This table holds calculated mean nearest-neighbour distance and density for 10 crystals of space group P-6, obtained with PET-OMat-S in UPET 0.3.1. The mean atomic mass followed directly from the chemical formula. These calculations did not show whether all of these crystals can be made, and some exist only on paper.

```
crystal      mean nearest-neighbour distance (Å)  density (g/cm³)  mean atomic mass (u)
NaScF4                                     2.192              3.6                    24
Mn6AlBSb                                   2.303              7.1                    54
TaNbVC3                                    2.119              8.8                    60
NaY3TeSeS3                                 2.644              2.8                    66
TaNbWC3                                    2.131             11.5                    82
Ca2Hg2CS                                   2.786              6.8                    88
Ta2NbP3                                    2.437              8.4                    91
TaWN2                                      2.064             14.5                    98
HfWO2                                      2.146             12.9                    99
Ir3Mo3SiGe2                                2.452             12.7                   115
```

The lowest density in the table belonged to NaY3TeSeS3 (2.8 g/cm³), the highest to TaWN2 (14.5 g/cm³). On the whole, the density rose with the mean atomic mass, though not in every case.

A counterexample was Ca2Hg2CS compared with TaNbVC3. Its mean atomic mass of 88 u exceeded the 60 u of TaNbVC3, but its density of 6.8 g/cm³ was lower than the 8.8 g/cm³ of TaNbVC3. The volume per atom was 21.30 Å³ for Ca2Hg2CS and 11.41 Å³ for TaNbVC3. That difference explained why Ca2Hg2CS was the less dense one even though its atoms were heavier. For the crystals that contain tungsten, 3 in all, the mean density came to 13.0 g/cm³. The others averaged 7.2 g/cm³.